### Calculated elastic constant C12, Poisson's ratio and lattice parameter a of crystals of the Cu3Au type

The table lists the elastic constant C12, Poisson's ratio and lattice parameter a of 14 crystals of the Cu3Au type. All values were calculated with PET-OMAD-S in UPET 0.3.1.

```
crystal  C12 (GPa)  Poisson's ratio  a (Å)
LaSn3         53.9            0.371   4.74
LiIn3         30.0            0.340   4.47
Sc3In         40.8            0.223   4.46
Cd3Au         69.3            0.460   4.24
LaPd3        197.5            0.290   4.13
Ag3Hg         95.9            0.359   4.12
Au3As        126.8            0.476   4.11
Ag3As         87.9            0.377   4.08
ZrPt3        162.5            0.292   3.99
InPd3        143.3            0.375   3.97
CuAg3        108.2            0.355   3.95
Al3Cu         57.7            0.324   3.89
PtRu3        194.1            0.232   3.80
Cu3As        102.3            0.375   3.70
```

For these crystals, the Poisson's ratio and the elastic constant C12 appear unrelated.